The table lists maximum atomic spin moment and density of states near the Fermi level for 10 point defects in crystals that contain palladium. All values were calculated at the r2SCAN level with the unnamed plane-wave code. We did not relax the structures again here. They had already been relaxed with PBE.

```
crystal      crystal structure                               defect  max. spin moment of an atom (μB)  DOS within 0.4 eV of the Fermi level (states/eV per atom)
GdPd2P2                 I4/mmm           Pt-doped, cell of 25 atoms                              7.04                                                       0.29
MnCoNiPd                  Pmmm                               25% Zn                              3.80                                                       0.53
Fe2CoPd                 P4/mmm                             12.5% Cu                              3.16                                                       0.57
Fe2Ni2PdPt3               Cmmm                             8.33% Au                              3.50                                                       0.64
MnFePd6                  Fm-3m  Pd-on-Mn antisite, cell of 32 atoms                              4.16                                                       0.73
CoNiPdPt                  Pmmm                             12.5% Al                              2.30                                                       0.81
FePd                      R-3m  Fe-on-Pd antisite, cell of 32 atoms                              3.28                                                       0.81
Ni4Pd3                    R-3m                             16.7% Li                              1.03                                                       0.94
NiPd5                    P-3m1           Au-doped, cell of 24 atoms                              1.16                                                       0.98
Pd3Ru3Re2                 C2/m           Fe-doped, cell of 32 atoms                              3.09                                                       1.02
```

Where the maximum atomic spin moment is larger, the density of states near the Fermi level is usually lower. The tendency does not hold for the Pd-on-Mn antisite in MnFePd6 compared with Fe2CoPd with 12.5% Cu. The Pd-on-Mn antisite in MnFePd6 has the larger maximum atomic spin moment, 4.16 μB against 3.16 μB. Its density of states near the Fermi level of 0.73 states/eV per atom is still higher than the 0.57 states/eV per atom of Fe2CoPd with 12.5% Cu. The largest maximum atomic spin moment in the table belongs to Pt-doped GdPd2P2, at 7.04 μB. The smallest belongs to Ni4Pd3 with 16.7% Li, at 1.03 μB.